Crystals of space group F-43m that contain ruthenium: lattice parameter a, product of resistivity and mean free path and Drude plasma energy

The table lists lattice parameter a, product of resistivity and mean free path and Drude plasma energy for 7 crystals of space group F-43m that contain ruthenium, all computed with PBEsol in VASP 6.6.1.

```
crystal   a (Å)  resistivity × mean free path (×10⁻¹⁶ Ω m²)  Drude plasma energy (eV)
TiCu4Ru    6.66                                        15.3                       2.5
AlCu2Ru    5.84                                        13.2                       4.8
AlCoNiRu   5.74                                        11.2                       3.3
AlNiRuW    5.96                                        10.5                       4.1
AlNiRhRu   5.87                                         7.7                       4.2
TiAlRuW    6.18                                         7.0                       5.3
AlCoCuRu   5.79                                         6.6                       5.2
```

The largest lattice parameter a belongs to TiCu4Ru (6.66 Å) and the smallest to AlCoNiRu (5.74 Å). I see no consistent link between the product of resistivity and mean free path and the lattice parameter a in these data.